For 11 crystals that contain aluminium, the table gives the shear modulus, density and bulk modulus as calculated with PET-OMat-S in UPET 0.3.1.

\begin{tabular}{lrrr}
\hline
crystal & shear modulus (GPa) & density (g/cm³) & bulk modulus (GPa) \\
\hline
Al6AuSn (P4/mmm) & 14 & 5.47 & 68 \\
ZnAl4 (R-3m) & 22 & 3.55 & 74 \\
AlGaH6 (Imma) & 29 & 1.75 & 29 \\
Al2Ni4BiSb (Pm) & 40 & 8.39 & 115 \\
Al6As5P (Pm) & 40 & 3.40 & 70 \\
Al4As3P (P-43m) & 41 & 3.30 & 71 \\
Al3AsP2 (Cmc2\_1) & 44 & 2.78 & 77 \\
TiAl3Co (P3m1) & 53 & 3.93 & 109 \\
Ta2AlCu (Pmmm) & 55 & 11.79 & 163 \\
AlB6Sb7 (Cm) & 63 & 5.65 & 85 \\
Al2Ni3Pt3 (Fmmm) & 84 & 12.77 & 197 \\
\hline
\end{tabular}

In most cases, a crystal with a higher bulk modulus also has a higher density. Al3AsP2 and Al6AuSn are an exception. With 77 GPa against 68 GPa, Al3AsP2 has the higher bulk modulus, yet its density of 2.78 g/cm³ is lower than the 5.47 g/cm³ of Al6AuSn.